The table below lists the calculated density, mean nearest-neighbour distance, effective hole mass and effective electron mass of 17 crystals of two elements. All values were obtained with WC in Quantum ESPRESSO.

```
crystal    structure  density (g/cm³)  mean nearest-neighbour distance (Å)  hole mass (mₑ)  electron mass (mₑ)
SiO2            Ama2             2.15                                 1.62           4.288               0.554
VF2           rutile             4.06                                 2.06           3.067               0.586
CdF2        fluorite             6.36                                 2.34           2.755               0.370
NaN3            R-3m             1.81                                 1.52           2.277               1.501
SrF2        fluorite             4.36                                 2.50           2.132               0.507
KCl        rock salt             2.01                                 3.13           1.625               0.442
KBr        rock salt             2.78                                 3.29           1.293               0.375
Ba2S3         I4_1md             4.43                                 2.68           1.136               0.642
KI         rock salt             3.16                                 3.52           0.996               0.324
B6P             R-3m             2.61                                 1.76           0.717               0.374
MgSe     zinc blende             3.27                                 2.57           0.489               0.184
AlP      zinc blende             2.35                                 2.37           0.335               0.315
SrTe       rock salt             4.98                                 3.30           0.328               0.333
CdS      zinc blende             4.85                                 2.52           0.264               0.109
CdTe     zinc blende             5.79                                 2.82           0.131               0.052
CdSe     zinc blende             5.61                                 2.64           0.116               0.042
InP      zinc blende             4.76                                 2.55           0.102               0.040
```

The values of the effective hole mass span from 0.102 mₑ, found for InP, to 4.288 mₑ, found for SiO2. In general, the effective hole mass is larger where the effective electron mass is larger, although the trend is not strict. Compare Ba2S3 with CdF2. The effective electron mass is larger for Ba2S3 (0.642 mₑ against 0.370 mₑ), but the effective hole mass of Ba2S3 is smaller (1.136 mₑ against 2.755 mₑ). NaN3 and SiO2 likewise do not follow the pattern: with an effective electron mass of 1.501 mₑ, NaN3 lies above SiO2 at 0.554 mₑ, but the effective hole mass of NaN3, 2.277 mₑ, is smaller than the 4.288 mₑ found for SiO2. The 3 crystals that contain fluorine have a mean effective hole mass of 2.651 mₑ, while the others average 1.007 mₑ. Going down the group in the series CdS 0.264 mₑ, CdSe 0.116 mₑ, CdTe 0.131 mₑ, the effective hole mass rises at some steps and falls at others. With an almost equal effective electron mass, 0.370 mₑ for CdF2 and 0.374 mₑ for B6P, the two crystals still differ clearly in their effective hole mass: 2.755 mₑ against 0.717 mₑ.